**Calculated substitution energy and distance to the site's neighbours of point defects in crystals that contain carbon**

Below are 17 point defects in crystals that contain carbon with their substitution energy and distance to the site's neighbours, each calculated with PET-MAD-S 1.6 using UPET.

```
crystal    crystal structure                            defect  substitution energy (eV)  mean distance to neighbours (Å)
Zr3NbC4                 R-3m         S-doped, cell of 32 atoms                     −1.08                             2.49
Si2GeC                P6_3mc        As-doped, cell of 32 atoms                     −0.31                             2.38
Hf5NbC6                P-3m1        Ta-doped, cell of 48 atoms                     −0.18                             2.25
V2GaC               P6_3/mmc        Al-doped, cell of 32 atoms                      0.03                             2.81
Hf2SnC              P6_3/mmc        Al-doped, cell of 32 atoms                      0.12                             3.18
HfC                rock salt         P-doped, cell of 32 atoms                      0.22                             2.47
Ti3CN2                 P-3m1        Zr-doped, cell of 24 atoms                      0.40                             2.19
HfTaC2                  R-3m         B-doped, cell of 28 atoms                      0.46                             2.29
Y2C2IBr                    –  S-doped, sheet, cell of 24 atoms                      0.56                             2.65
Hf4CN3                 Pm-3m         B-doped, cell of 32 atoms                      0.83                             2.29
Si4GeC2                  R3m        Al-doped, cell of 42 atoms                      0.95                             2.34
Si2PbC3                 P3m1         P-doped, cell of 36 atoms                      0.97                             1.87
Hf3TiC2N2               P4mm         S-doped, cell of 32 atoms                      1.26                             2.45
Zr3HfCN3                P3m1         B-doped, cell of 32 atoms                      1.32                             2.33
ZrHf3C4                 Pmmm         V-doped, cell of 32 atoms                      1.57                             2.23
Ti4C3                   R-3m        Cd-doped, cell of 28 atoms                      2.87                             2.39
TaC                rock salt        Ge-doped, cell of 54 atoms                      3.43                             2.48
```

The substitution energy spans from −1.08 eV for S-doped Zr3NbC4 to 3.43 eV for Ge-doped TaC. The distance to the site's neighbours and the substitution energy do not show any clear connection across these crystals. The crystals As-doped Si2GeC and Cd-doped Ti4C3 have nearly the same distance to the site's neighbours, 2.38 Å and 2.39 Å, but clearly different values of substitution energy, −0.31 eV and 2.87 eV.